### Calculated band gap and static permittivity of crystals of two elements

Here are the calculated band gap and static permittivity of 9 crystals of two elements. Method: PBE+D3(BJ), run in Quantum ESPRESSO 7.5.

<table>
<tr><th>crystal</th><th>band gap (eV)</th><th>static relative permittivity</th></tr>
<tr><td>MgF2 (CdI2 type)</td><td>6.8</td><td>4.22</td></tr>
<tr><td>MgCl2 (CdI2 type)</td><td>5.5</td><td>5.45</td></tr>
<tr><td>MgBr2 (CdI2 type)</td><td>4.4</td><td>6.24</td></tr>
<tr><td>NaI (rock salt)</td><td>3.8</td><td>6.80</td></tr>
<tr><td>MgI2 (CdI2 type)</td><td>3.5</td><td>7.52</td></tr>
<tr><td>AlN (zinc blende)</td><td>3.3</td><td>8.45</td></tr>
<tr><td>CdF2 (fluorite)</td><td>2.9</td><td>8.81</td></tr>
<tr><td>BiI3 (R-3)</td><td>2.4</td><td>13.23</td></tr>
<tr><td>PbI2 (CdI2 type)</td><td>2.2</td><td>16.21</td></tr>
</table>

Sorted by band gap, the crystals are in exactly the reverse order of static permittivity. Of all crystals here, PbI2 has the highest static permittivity (16.21) and MgF2 the lowest static permittivity (4.22). Band gaps from PBE+D3(BJ) are usually smaller than measured ones.